## Maximum shift of a host atom, outward shift of the neighbours and gap between filled and empty levels for a set of point defects in crystals that contain silicon

This table covers 12 point defects in crystals that contain silicon. For each, it gives the maximum shift of a host atom, outward shift of the neighbours and gap between filled and empty levels, calculated with PBEsol in VASP.

| crystal | crystal structure | defect | max. shift of a host atom (Å) | mean outward shift of neighbours (Å) | gap between filled and empty levels (eV) |
|---|---|---|---|---|---|
| In2SiGeO7 | Cm | Si-on-In antisite, cell of 33 atoms | 0.94 | -0.325 | 0.00 |
| Si2GeO6 | C2 | O vacancy (site 2 of 3), cell of 35 atoms | 0.57 | -0.268 | 4.27 |
| Zr2SiGeO8 | P-4m2 | Ge-on-Zr antisite, cell of 24 atoms | 0.19 | -0.183 | 4.00 |
| SiGe3O8 | P2 | Si-on-Ge antisite (site 3 of 3), cell of 24 atoms | 0.08 | -0.071 | 2.59 |
| GeSiC2 | P3m1 | C vacancy (next to 4 Ge), −1% biaxial strain in the (0001) plane, cell of 31 atoms | 0.05 | -0.033 | 0.00 |
| HfPtSi | Pnma | Hf vacancy, cell of 23 atoms | 0.13 | -0.029 | 0.00 |
| SrCaSi | Pnma | Ca-on-Sr antisite, cell of 24 atoms | 0.05 | -0.023 | 0.38 |
| Si14GeSn | P-42m | Ge-on-Si antisite (site 4 of 5), cell of 32 atoms | 0.04 | 0.035 | 0.21 |
| Mg2Si | antifluorite | Mg-on-Si antisite, cell of 24 atoms | 0.09 | 0.094 | 0.00 |
| Si4SnC5 | P3m1 | Si vacancy (site 2 of 4), cell of 39 atoms | 0.31 | 0.258 | 0.02 |
| SiSn3O8 | Immm | O vacancy (next to 1 Si), cell of 35 atoms | 0.67 | 0.261 | 1.57 |
| ZrSiC2 | P3m1 | Si vacancy (site 2 of 2), cell of 31 atoms | 0.59 | 0.483 | 0.79 |

The gap between filled and empty levels does not follow the maximum shift of a host atom in any clear way here. For the 5 crystals that contain oxygen, the maximum shift of a host atom averages 0.49 Å. The remaining crystals average 0.18 Å.